This table summarises the minimum direct gap, mean nearest-neighbour distance and ionisation energy of 19 films with (10-10) faces. Each value comes from an r2SCAN calculation run in the unnamed code.

```
crystal	crystal structure	film	minimum direct gap (eV)	mean nearest-neighbour distance (Å)	ionisation energy (eV)
ThNa2F6(10-10)	P-62m	15.6 Å	7.223	2.253	8.3
SrCa2F6(10-10)	P-3m1	13.6 Å	6.529	2.296	7.4
Li2SnF6(10-10)	P-31m	17.5 Å	6.407	1.963	9.3
CsCaBr3(10-10)	P6_3/mmc	6.7 Å	5.065	3.034	6.4
SiO2(10-10)	P3_121	11.6 Å	3.224	1.578	7.6
AlAgO2(10-10)	P6_3/mmc	10.0 Å	2.396	1.934	5.4
In2S3(10-10)	R-3c	3.8 Å	2.273	2.473	6.6
AlAs(10-10)	wurtzite	6.9 Å	2.216	2.396	5.7
Zn2CdSe3(10-10)	P6_3mc	10.6 Å	1.781	2.454	5.8
InP(10-10)	wurtzite	7.1 Å	1.538	2.498	5.4
Al3GaIn2N6(10-10)	–	9 Å, In at the surface	1.493	1.928	5.2
In6SbAs3P2(10-10)	P31m	19.3 Å	0.885	2.596	5.1
BaNaP(10-10)	P-62m	20.4 Å	0.862	3.073	2.3
CdCN2(10-10)	R-3m	6.1 Å	0.827	1.451	5.4
GaIn5N6(10-10)	P31m	10.4 Å	0.670	2.046	5.3
Mg3N2(10-10)	P6_3/mmc	12.0 Å	0.643	2.048	3.4
AcN(10-10)	wurtzite	14.7 Å	0.631	2.458	1.8
CdO(10-10)	wurtzite	15.7 Å	0.413	2.154	5.7
MgZnSe2(10-10)	R-3m	4.4 Å	0.395	2.450	4.6
```

There is a broad tendency for a larger minimum direct gap to go with a higher ionisation energy. Compare In6SbAs3P2(10-10) with CdO(10-10): the former has the larger minimum direct gap, at 0.885 eV against 0.413 eV, but its ionisation energy of 5.1 eV is lower than the 5.7 eV of CdO(10-10). The 3 crystals that contain fluorine have a mean ionisation energy of 8.3 eV, compared with 5.1 eV for the rest.